Below are 7 crystals that contain lead. We calculated their maximum zone-centre phonon frequency without LO shift, band gap, minimum optical phonon frequency and mean nearest-neighbour distance with BLYP, using SIESTA 5.4.2.

| crystal | max. phonon at Γ, no LO shift (cm⁻¹) | band gap (eV) | min. optical phonon at Γ (cm⁻¹) | mean nearest-neighbour distance (Å) |
|---|---|---|---|---|
| PbTiO3 (cubic perovskite) | 453.3 | 1.75 | -212.1 | 2.172 |
| Na2Li4HgPb (P4/mmm) | 299.6 | 0.00 | 42.4 | 3.029 |
| TaPb2BiO6 (P4/mmm) | 728.5 | 0.00 | -275.6 | 2.273 |
| ZnPbSeS (R3m) | 297.5 | 1.32 | 37.4 | 2.549 |
| PbZrO3 (cubic perovskite) | 502.1 | 2.25 | -115.0 | 2.295 |
| MgNb2Pb3O9 (P-3m1) | 770.3 | 2.64 | -96.7 | 2.169 |
| Sc3PbB (Pm-3m) | 440.6 | 0.00 | 101.1 | 2.567 |

Compare the band gap and mean nearest-neighbour distance columns. Mostly, where the band gap is larger, the mean nearest-neighbour distance is smaller. Take ZnPbSeS and TaPb2BiO6. The band gap of ZnPbSeS is larger (1.32 eV vs. 0.00 eV), but its mean nearest-neighbour distance is larger (2.549 Å vs. 2.273 Å). This goes against the trend. Split the table into two groups. The 4 crystals that contain oxygen have a mean band gap of 1.66 eV. The rest have a mean of 0.44 eV. Look at the sign of each phonon frequency. The program prints an imaginary frequency as a negative value. Such a value shows that the structure is not stable in this form.